**Nitrogen-doped crystals that contain sulfur: calculated substitution energy, change in volume per atom and distance to the site's neighbours**

For 17 nitrogen-doped crystals that contain sulfur, the substitution energy, change in volume per atom and distance to the site's neighbours were calculated with PBE+D3(BJ), using VASP. The results are given in the following table.

```
crystal    crystal structure                                                               defect  substitution energy (eV)  change in volume (%)  mean distance to neighbours (Å)
Ga4TeSe2S               P3m1                                            N-doped, cell of 32 atoms                      2.39                −3.620                            1.964
MoTeS                  P-3m1  N-doped, −0.8% biaxial strain in the (0001) plane, cell of 24 atoms                      1.79                −0.304                            1.994
WMoTeS3                 P3m1                                            N-doped, cell of 24 atoms                      1.72                −1.511                            2.033
Sn4SeS7                   Pm                                            N-doped, cell of 24 atoms                      3.02                −1.512                            2.224
NbMoS4                 P-6m2                                            N-doped, cell of 24 atoms                      1.49                −0.783                            2.011
Mo4Se5S3                P3m1                                            N-doped, cell of 36 atoms                      1.96                −0.870                            2.003
ZrSnSe2S2               P3m1                                            N-doped, cell of 24 atoms                      3.00                −3.175                            2.178
W4Se3S5                 P3m1                                            N-doped, cell of 36 atoms                      1.81                −0.952                            2.027
TaMoSe2S2               P3m1                                            N-doped, cell of 24 atoms                      1.13                −0.790                            2.013
Pt2TeS3                 P3m1                                            N-doped, cell of 24 atoms                      3.61                −1.345                            2.205
NbSnSe2S2               P2/m                                            N-doped, cell of 24 atoms                      1.29                −0.926                            2.105
GeSeS                   P3m1                                            N-doped, cell of 27 atoms                      2.42                −1.656                            1.963
TaWSe2S2                P3m1                                            N-doped, cell of 24 atoms                      1.15                −0.656                            2.017
Mo2SeS3                 P3m1                                            N-doped, cell of 24 atoms                      1.88                −1.566                            2.009
NbTeS                  P-6m2                                            N-doped, cell of 24 atoms                      1.84                −1.163                            2.040
SnSeS                   P3m1                                            N-doped, cell of 24 atoms                      2.99                −2.694                            2.218
PtSnSe2S2               P3m1                                            N-doped, cell of 24 atoms                      3.57                −1.790                            2.172
```

Among these crystals, N-doped TaMoSe2S2 had the lowest substitution energy (1.13 eV) and N-doped Pt2TeS3 the highest (3.61 eV). A tendency was apparent for the substitution energy to be lower in crystals whose change in volume per atom was larger. This did not hold for N-doped Pt2TeS3 and N-doped Ga4TeSe2S. The change in volume per atom of N-doped Pt2TeS3, −1.345 %, exceeded that of N-doped Ga4TeSe2S, −3.620 %, but the substitution energy of N-doped Pt2TeS3 was higher, at 3.61 eV against 2.39 eV. A further exception was N-doped Mo4Se5S3, which had a larger change in volume per atom than N-doped WMoTeS3 (−0.870 % against −1.511 %), yet its substitution energy of 1.96 eV was higher than that of N-doped WMoTeS3, at 1.72 eV.

The defect energies were calculated for neutral defects, with atoms exchanged against the pure elements.